Computed values for crystals of space group P-3m1: formation energy, density and volume per atom

For 11 crystals of space group P-3m1 we calculated the formation energy, density and volume per atom with rev-vdW-DF2, using VASP 6.6.1. The results are collected in the table below. The mean atomic mass comes straight from the formula. It is not an output of the calculations.

| crystal | formation energy (eV/atom) | density (g/cm³) | volume per atom (Å³) | mean atomic mass (u) |
|---|---|---|---|---|
| Sc2Ge2O5 | -2.34 | 4.443 | 13.09 | 35 |
| Zn2Sb2O5 | -1.13 | 6.335 | 13.23 | 50 |
| Al2Ge2S5 | -0.78 | 3.489 | 19.01 | 40 |
| Ga2Ge2S5 | -0.51 | 4.250 | 19.32 | 49 |
| TiMo2Se6 | -0.67 | 6.408 | 20.55 | 79 |
| Sc2Ge2S5 | -1.26 | 3.531 | 20.67 | 44 |
| Ge5Se6S4 | -0.19 | 4.933 | 21.66 | 64 |
| Sc2Ge2Se5 | -1.03 | 4.951 | 23.48 | 70 |
| TiSnSe4 | -0.71 | 5.557 | 24.03 | 80 |
| Zr3Se4S2 | -1.48 | 4.982 | 24.21 | 73 |
| ReMoTe4 | -0.01 | 8.603 | 25.50 | 132 |

- A rough rule holds in this set. A higher mean atomic mass tends to come with a larger volume per atom. Treat it as a tendency only.
- Not every pair follows the trend. For Zn2Sb2O5 the mean atomic mass is 50 u and the volume per atom is 13.23 Å³. For Sc2Ge2S5 they are 44 u and 20.67 Å³. So Zn2Sb2O5 has the higher mean atomic mass, but its volume per atom is smaller.
- Compare two groups. Group one: the 5 crystals that contain selenium, with a mean volume per atom of 22.79 Å³. Group two: the rest, with 18.47 Å³.